For 12 point defects in crystals that contain silver, the table gives the maximum gap near the Fermi level, change in volume per atom and distance to the site's neighbours as calculated with PBEsol in VASP 6.6.1.

```
crystal     crystal structure                      defect  max. gap near the Fermi level (eV)  change in volume (%)  mean distance to neighbours (Å)
Cs2YAgCl6               Fm-3m  Ba-doped, cell of 40 atoms                               3.330                 2.851                             2.93
Li2NbAgS4               P-42m                    6.25% Br                               1.674                 1.083                             2.78
CsAgO                  I4/mmm                    8.33% Pb                               1.110                 1.859                             2.20
Cs2AgSbCl6              Fm-3m  Te-doped, cell of 30 atoms                               0.864                 0.646                             2.74
AlAgS2                  I-42d  Sb-doped, cell of 32 atoms                               0.798                 2.303                             2.64
Cs2AgAuCl6             I4/mmm  Se-doped, cell of 30 atoms                               0.746                 0.748                             2.44
LiIn2AgTe4                I-4  Na-doped, cell of 32 atoms                               0.740                 1.981                             2.94
NaAgH2O2             P2_12_12  Zn-doped, cell of 36 atoms                               0.694                −3.576                             1.98
AgBr                rock salt  Te-doped, cell of 32 atoms                               0.407                 1.152                             2.75
GaAgTe2                 I-42d  Li-doped, cell of 32 atoms                               0.397                −0.463                             2.66
ZnAg2O4              I4_1/amd  Ga-doped, cell of 28 atoms                               0.293                 0.117                             1.87
AgI                 rock salt                     6.25% S                               0.259                −1.502                             2.57
```

Ba-doped Cs2YAgCl6 has the largest change in volume per atom in the table (2.851 %), and Zn-doped NaAgH2O2 has the smallest change in volume per atom (−3.576 %). In general, the maximum gap near the Fermi level is larger for crystals whose change in volume per atom is larger. Against this tendency, Sb-doped AlAgS2 has a larger change in volume per atom than Li2NbAgS4 with 6.25% Br (2.303 % and 1.083 %) and still a smaller maximum gap near the Fermi level (0.798 eV and 1.674 eV).